## Table of band gaps for crystals of three elements

Listed below are 9 crystals of three elements with their band gaps, as obtained from HSE06 calculations in VASP. Structures: relaxed with r2SCAN prior to the calculations reported here. Mean atomic mass: obtained from the formula, not computed.

| crystal | structure | band gap (eV) | mean atomic mass (u) |
|---|---|---|---|
| In2SbAs | P4mm | 0.00 | 107 |
| TaNbN2 | P-3m1 | 0.00 | 75 |
| TiRhAs | half-Heusler | 1.65 | 75 |
| Y2HfO5 | Cmcm | 5.81 | 55 |
| HfTiO4 | Pmmm | 3.32 | 48 |
| YGaN2 | C2/m | 2.62 | 47 |
| AlCuS2 | R3m | 0.89 | 39 |
| CaMgO2 | Pmmn | 5.91 | 24 |
| Si3CO8 | P3 | 7.61 | 19 |

- Among the 4 crystals that contain oxygen, the band gap averages 5.66 eV. The other crystals average 1.03 eV.
- Crystals with a higher mean atomic mass tend to have a smaller band gap.
- The tendency does not hold in every case. Compare Y2HfO5 and AlCuS2: the former has the higher mean atomic mass (55 u against 39 u), but its band gap is larger (5.81 eV against 0.89 eV).